# Calculated birefringence and shear modulus of crystals of three elements

For 8 crystals of three elements, we calculated the birefringence and shear modulus with PBEsol, using VASP 6.6.1, and gathered the results in the table.

```
crystal  structure  birefringence, extraordinary less ordinary index  shear modulus (GPa)
HfSnO4     P-42_1m                                              0.12                 95.0
SnSiO4      I4_1md                                              0.08                 95.0
B12AsP         R3m                                              0.02                180.1
Cs3KCl4      Pm-3m                                              0.00                  7.1
LiScO2    P4_12_12                                             −0.07                 19.7
Sr3PbF8      Pm-3m                                              0.00                 31.5
Ba2AuP     Heusler                                              0.00                 25.1
Zr2CN4       P-3m1                                              0.30                 33.5
```

Of all the crystals here, B12AsP has the highest shear modulus (180.1 GPa) and Cs3KCl4 the lowest (7.1 GPa). The shear modulus generally follows the birefringence. Crystals with a higher birefringence mostly show a higher shear modulus, even if not all of them do. Not every crystal fits. Zr2CN4 has a birefringence of 0.30 and B12AsP one of 0.02, so the birefringence of Zr2CN4 is higher. Yet the shear modulus of Zr2CN4 is lower: 33.5 GPa against 180.1 GPa.